Here we compare band gaps for 13 crystals of space group Pm that contain nitrogen. The values come from calculations with r2SCAN, run in GPAW 26.7.0. The geometry was not relaxed here. That step used PBE beforehand. One column is different. The mean atomic mass comes from the formula, not from the calculations.

```
crystal       mean atomic mass (u)  band gap (eV)
AlGa2InAs2N2                 57.39          0.000
Al2GaInP2N2                  41.06          0.000
GaIn3N4                      58.78          0.218
AlGaSb2N4                    49.53          0.691
Al3BP2N2                     22.71          0.959
Y3Al3In2N8                   43.09          1.302
Nb3Ga3N8                     42.85          1.914
Nb3Al3N8                     33.69          2.015
HfSi2Ge3N8                   40.33          2.754
GaAlN2                       31.18          3.409
ScAl2GaN4                    28.08          3.628
Si3Ge3N8                     29.59          3.636
GaAl3N4                      25.84          4.041
```

Mean atomic mass and band gap tend to move in opposite directions. Where the mean atomic mass is higher, the band gap is mostly smaller. HfSi2Ge3N8 goes against this. Its mean atomic mass is higher than that of Al3BP2N2, 40.33 u against 22.71 u. Yet its band gap is larger: 2.754 eV against 0.959 eV. Group the crystals by whether they contain indium. There are 4 that do, with a mean band gap of 0.380 eV. The others have a mean of 2.561 eV. Calculations of this kind do not show whether all of these crystals can be made. Some exist only on paper.